Effective electron mass, minimum direct gap and effective hole mass for a set of crystals of three elements

This section reports the effective electron mass, minimum direct gap and effective hole mass of 6 crystals of three elements. The values were computed at the PBEsol+U level using VASP 6.6.1. Each crystal structure had first been relaxed using PBE. The column of mean atomic masses is derived from the formula, not from the calculations.

| crystal | structure | electron mass (mₑ) | mean atomic mass (u) | minimum direct gap (eV) | hole mass (mₑ) |
|---|---|---|---|---|---|
| MgZnF4 | P-42_1m | 0.5 | 28 | 5.23 | 3.1 |
| YNbO4 | Cmmm | 0.9 | 41 | 2.35 | 2.3 |
| HfGeO4 | I4_1md | 0.3 | 53 | 1.68 | 1.8 |
| ScBO3 | R-3c | 1.5 | 21 | 4.11 | 1.7 |
| CuBiS2 | Pnma | 0.4 | 84 | 0.79 | 1.3 |
| AlBO3 | R-3c | 0.9 | 17 | 5.82 | 1.3 |

The effective electron mass ranges from 0.3 mₑ for HfGeO4 to 1.5 mₑ for ScBO3. A larger effective electron mass usually goes together with a lower mean atomic mass in this table. YNbO4 and MgZnF4 run against this tendency. YNbO4 has the larger effective electron mass (0.9 mₑ against 0.5 mₑ), yet its mean atomic mass is higher (41 u against 28 u).